Computed Fermi velocity and density of states near the Fermi level for crystals of two elements

We calculated the Fermi velocity and density of states near the Fermi level of 11 crystals of two elements with LDA, using SIESTA, and list them in the following table. All calculations used structures relaxed beforehand with PBEsol. The listed mean atomic mass derives from composition alone, not from the calculations.

| crystal | structure | mean Fermi velocity (×10⁵ m/s) | mean atomic mass (u) | DOS within 0.2 eV of the Fermi level (states/eV per atom) |
|---|---|---|---|---|
| NiPd | C2/m | 2.30 | 83 | 1.6 |
| TiCu | Pmma | 2.66 | 56 | 1.2 |
| TiPd | P2_1/m | 2.97 | 77 | 1.1 |
| InMo3 | Fm-3m | 3.85 | 101 | 0.8 |
| Ag3Rh | P-6m2 | 4.62 | 107 | 0.7 |
| VIr3 | Cu3Au type | 4.74 | 157 | 0.6 |
| WGe2 | I4/mmm | 4.78 | 110 | 0.3 |
| HfH2 | I4/mmm | 5.03 | 60 | 0.2 |
| ZnNi | P4/mmm | 7.33 | 62 | 0.3 |
| WMo | Imma | 7.39 | 140 | 0.5 |
| Al3Ag | P-6m2 | 9.35 | 47 | 0.4 |

- Of all entries, Al3Ag has the highest Fermi velocity, at 9.35 ×10⁵ m/s, and NiPd the lowest Fermi velocity, at 2.30 ×10⁵ m/s.
- The Fermi velocity is usually lower where the density of states near the Fermi level is higher.
- Al3Ag runs against this trend: its density of states near the Fermi level is higher than that of HfH2 (0.4 states/eV per atom against 0.2 states/eV per atom), yet its Fermi velocity is higher (9.35 ×10⁵ m/s against 5.03 ×10⁵ m/s).